Change in volume per atom and distance to the site's neighbours of point defects in crystals that contain indium

What follows is a table of change in volume per atom and distance to the site's neighbours for 9 point defects in crystals that contain indium, computed with PBE+D3(BJ) in VASP.

| crystal | crystal structure | defect | change in volume (%) | mean distance to neighbours (Å) |
|---|---|---|---|---|
| InSbTe2Se | R3m | 25% Bi | 1.17 | 2.9779 |
| Ga2In2Se3S | P3m1 | 25% Pb | -0.61 | 2.9438 |
| In4TeSe2S | P3m1 | Bi-doped, cell of 32 atoms | -0.61 | 2.9296 |
| Ga6In2Te3Se5 | P3m1 | 5.56% Sn | 0.90 | 2.8287 |
| Ga3InTeSe3 | P3m1 | Br-doped, cell of 32 atoms | 0.13 | 2.8080 |
| In4Se3S | P3m1 | Ge-doped, cell of 32 atoms | -0.33 | 2.6179 |
| GaInS2 | R3m | 12.5% Sb | 3.40 | 2.5982 |
| GaInSe2 | P3m1 | 8.33% Ge | 0.33 | 2.5876 |
| Ga3InSe3S | P3m1 | Sb-doped, cell of 32 atoms | 0.37 | 2.5825 |

Knowing the distance to the site's neighbours of a crystal here tells you little about its change in volume per atom. Averaged over the 4 crystals that contain tellurium, the distance to the site's neighbours is 2.8861 Å. For the remaining crystals the mean is 2.6660 Å. The distance to the site's neighbours is almost identical for GaInS2 with 12.5% Sb and Sb-doped Ga3InSe3S, at 2.5982 Å and 2.5825 Å. Their change in volume per atom is not: 3.40 % for GaInS2 with 12.5% Sb and 0.37 % for Sb-doped Ga3InSe3S.